**A table of maximum shift of a host atom and outward shift of the neighbours for gallium vacancies**

Here, 9 gallium vacancies are listed with their maximum shift of a host atom and outward shift of the neighbours. Each value was computed with SevenNet-l3i5+D3(BJ) in SevenNet.

| crystal | crystal structure | defect | max. shift of a host atom (Å) | mean outward shift of neighbours (Å) |
|---|---|---|---|---|
| GaAlN2 | P3m1 | Ga vacancy (site 1 of 2), cell of 31 atoms | 0.2 | 0.18 |
| Al2Ga3InN6 | P3m1 | Ga vacancy (site 1 of 3), cell of 35 atoms | 0.2 | 0.16 |
| ScGa3O6 | Cm | Ga vacancy (site 1 of 3), cell of 29 atoms | 0.3 | 0.15 |
| Al2Ga5InN8 | I-4m2 | Ga vacancy (site 1 of 2), cell of 31 atoms | 0.2 | 0.15 |
| AlGaO3 | R3 | Ga vacancy (6-fold site), cell of 39 atoms | 0.6 | 0.08 |
| Ga2In2Se3S | P3m1 | Ga vacancy (next to 1 Ga and 3 Se), cell of 31 atoms | 1.2 | 0.05 |
| GaAlP2 | P-4m2 | Ga vacancy, cell of 31 atoms | 0.2 | −0.25 |
| GaInSe2 | R3m | Ga vacancy, cell of 27 atoms | 1.3 | −0.58 |
| Ga2TeSe | P3m1 | Ga vacancy (site 3 of 4), cell of 31 atoms | 1.8 | −0.64 |

Of all crystals in the table, the Ga vacancy in GaAlN2 has the largest outward shift of the neighbours, at 0.18 Å. The Ga vacancy in Ga2TeSe has the smallest outward shift of the neighbours, at −0.64 Å. The outward shift of the neighbours and the maximum shift of a host atom seem to move in opposite directions. There may be exceptions to this. The trend does not hold for the Ga vacancy in ScGa3O6 and the Ga vacancy in GaAlP2. The Ga vacancy in ScGa3O6 has an outward shift of the neighbours of 0.15 Å, while the Ga vacancy in GaAlP2 has −0.25 Å. However, the Ga vacancy in ScGa3O6 has a maximum shift of a host atom of 0.3 Å, which is larger than the 0.2 Å of the Ga vacancy in GaAlP2. The mean outward shift of the neighbours differs between two groups. It is −0.39 Å for the 3 crystals that contain selenium. It is 0.08 Å for the others.